### Films with (10-10) faces that contain tin: calculated work function and density of states near the Fermi level

The table lists the work function and density of states near the Fermi level of 11 films with (10-10) faces that contain tin. All values were calculated with r2SCAN in VASP 6.6.1. Before these calculations, all structures had been relaxed with PBEsol.

| crystal | crystal structure | film | work function (eV) | DOS within 0.2 eV of the Fermi level (states/eV per atom) |
|---|---|---|---|---|
| CoPdSn2(10-10) | P-3m1 | 13.6 Å | 4.252 | 0.515 |
| LiAuSn2(10-10) | P-3m1 | 3.8 Å | 4.305 | 0.447 |
| PdPt2Sn6(10-10) | P-3m1 | 3.9 Å | 4.600 | 0.415 |
| CoCuSn2(10-10) | P-3m1 | 13.8 Å | 4.302 | 0.632 |
| ZnNiSn2(10-10) | P-3m1 | 14.4 Å | 4.473 | 0.404 |
| CoSn(10-10) | P6/mmm | 10.5 Å | 4.341 | 0.625 |
| Fe5Ge3Sn2(10-10) | – | 7 Å, Sn at the surface | 4.388 | 0.658 |
| IrSn(10-10) | NiAs type | 3.5 Å | 4.637 | 1.006 |
| AgAuPd2Sn2(10-10) | P-3m1 | 4.0 Å | 4.480 | 0.442 |
| AuSn(10-10) | NiAs type | 15.0 Å | 4.319 | 0.414 |
| In5Sn(10-10) | R32 | 6.6 Å | 4.063 | 0.454 |

The work function ranges from 4.063 eV for In5Sn(10-10) to 4.637 eV for IrSn(10-10). No systematic trend links the work function to the density of states near the Fermi level in this set.